### A table of minimum optical phonon frequency, maximum zone-centre phonon frequency without LO shift and volume per atom for crystals of four elements

This table collects calculated values for 11 crystals of four elements. The properties shown are minimum optical phonon frequency, maximum zone-centre phonon frequency without LO shift and volume per atom, and every value comes from r2SCAN calculations in the unnamed plane-wave code.

| crystal | min. optical phonon at Γ (cm⁻¹) | max. phonon at Γ, no LO shift (cm⁻¹) | volume per atom (Å³) |
|---|---|---|---|
| La2MgHfO6 (R-3) | -43.2 | 717.67 | 13.1 |
| MgPbTeSe (R3m) | 57.2 | 201.14 | 27.7 |
| MnCu2SiS4 (Pmn2_1) | 61.0 | 512.57 | 18.4 |
| Zn2CdHgTe4 (R3m) | 20.9 | 183.34 | 31.9 |
| GaCuSiO4 (Cc) | 80.0 | 1005.91 | 11.3 |
| AlGa3Bi2As2 (Cm) | 37.2 | 346.85 | 27.1 |
| Zn5Cd2Te6S (R3m) | 19.8 | 307.94 | 29.0 |
| ZnCu2GeTe4 (I-4) | 56.8 | 213.90 | 27.2 |
| LiGeBO4 (I-4) | 241.9 | 924.08 | 10.0 |
| AlCuC2O6 (R-3) | 98.8 | 1433.00 | 9.1 |
| Zn2GeSnAs4 (I-4) | 69.8 | 257.34 | 23.9 |

As a rule, crystals with a higher maximum zone-centre phonon frequency without LO shift have a smaller volume per atom, though the rule does not hold in every case. One exception is given by Zn5Cd2Te6S and ZnCu2GeTe4, with values of maximum zone-centre phonon frequency without LO shift of 307.94 cm⁻¹ and 213.90 cm⁻¹ and values of volume per atom of 29.0 Å³ and 27.2 Å³. Here the crystal with the higher maximum zone-centre phonon frequency without LO shift, Zn5Cd2Te6S, has the larger volume per atom. It helps to compare groups. Among the 4 crystals that contain oxygen, the volume per atom averages 10.9 Å³, whereas the remaining crystals average 26.5 Å³.

A negative value in this phonon table should not be read as a real frequency below zero. It marks an imaginary frequency, which shows that the structure is not stable in this form.